### Computed shear modulus and longitudinal speed of sound of crystals of space group Pmmm

UPET was used to compute the shear modulus and longitudinal speed of sound of 11 crystals of space group Pmmm with PET-OMat-S. The table collects the results.

| crystal | shear modulus (GPa) | longitudinal speed of sound (km/s) |
|---|---|---|
| Fe2CoAg | 43.28 | 4.4 |
| MnCuPd2 | 48.63 | 4.6 |
| MnFe3Pd2Pt2 | 53.55 | 4.0 |
| AlCo2Ni | 69.17 | 5.9 |
| AlCo2Pt | 73.16 | 4.9 |
| Mn2Ni5Pd | 83.84 | 5.7 |
| Mn2CoNi5 | 87.33 | 5.8 |
| MnFe2Co2Ni7 | 89.47 | 5.8 |
| Al4NiIr2Ru | 114.99 | 5.9 |
| WSi2GeO8 | 116.48 | 7.7 |
| YSc2AlN4 | 128.00 | 8.8 |

YSc2AlN4 has the highest longitudinal speed of sound in the table, at 8.8 km/s. MnFe3Pd2Pt2 has the lowest, at 4.0 km/s. Crystals with a higher shear modulus mostly have a higher longitudinal speed of sound as well. The rule is not strict, though. The tendency does not hold for Mn2Ni5Pd and AlCo2Ni. With 83.84 GPa against 69.17 GPa, Mn2Ni5Pd has the higher shear modulus, but with 5.7 km/s against 5.9 km/s, its longitudinal speed of sound is lower. Group the crystals by whether they contain iron. The 3 that do have a mean longitudinal speed of sound of 4.7 km/s. The others have 6.2 km/s.